For 12 crystals that contain oxygen, the effective electron masses were calculated with r2SCAN, using GPAW. The table collects the results. No calculation enters the mean atomic mass, which is fixed by the formula of each crystal.

| crystal | structure | electron mass (mₑ) | mean atomic mass (u) |
|---|---|---|---|
| Ba3SrHf2O8 | Amm2 | 0.530 | 70.3 |
| LuYTa2O8 | P2 | 1.882 | 62.8 |
| Ta3VO10 | Amm2 | 1.527 | 53.8 |
| BaSrZr2O6 | Cmcm | 0.595 | 50.3 |
| Zr3HfO8 | P1 | 1.964 | 48.3 |
| ScTaO4 | P2_1 | 2.254 | 48.3 |
| ZrHfSiGeO8 | I-4 | 2.891 | 41.5 |
| GeO2 | C2/c | 0.453 | 34.9 |
| CaZnO2 | R3m | 0.288 | 34.4 |
| ZrSiGe2O8 | Pm | 0.543 | 32.7 |
| Mg2TiSiO6 | R-3 | 2.352 | 22.1 |
| MnHO2 | P2_1/c | 1.580 | 22.0 |

No clear connection between the mean atomic mass and the effective electron mass appears among these crystals.